Elastic constant C44, shear modulus and bulk modulus of crystals that contain palladium

Below are the elastic constant C44, shear modulus and bulk modulus of 14 crystals that contain palladium. They were calculated with PET-OMat-S. The program was UPET 0.3.1.

```
crystal       structure  C44 (GPa)  shear modulus (GPa)  bulk modulus (GPa)
PdPtF6              R-3       30.9                   18                  34
LiY3Cd2Pd2         R-3m       19.6                    9                  50
Al2PdGe2          P-3m1       11.2                    6                  77
CaPd4O8            R-3m       25.3                   34                  80
NiPdGe4            R-3m       27.0                   25                  94
YNbPd              I4mm       43.8                   37                  95
Ni5Pd3Si2Ge2       P3m1       45.9                   34                 128
NiPdSiGe           P4mm       66.0                   44                 140
Cu7Pd             Fm-3m       74.0                   50                 141
Ni2PdRuSi8       P4/mmm       38.7                   30                 147
Au5Pd3           I4/mmm       49.5                   28                 148
BePd          CsCl type       80.2                   61                 171
Co3Pd3Pt2          P4mm       95.8                   76                 171
FePdB2            I-4m2      102.8                   74                 218
```

The elastic constant C44 ranges from 11.2 GPa for Al2PdGe2 to 102.8 GPa for FePdB2. As a rule, a higher elastic constant C44 goes with a higher shear modulus in this table. Au5Pd3 and CaPd4O8 go against this tendency. The elastic constant C44 of Au5Pd3 is higher, at 49.5 GPa against 25.3 GPa. Yet its shear modulus is lower, at 28 GPa against 34 GPa.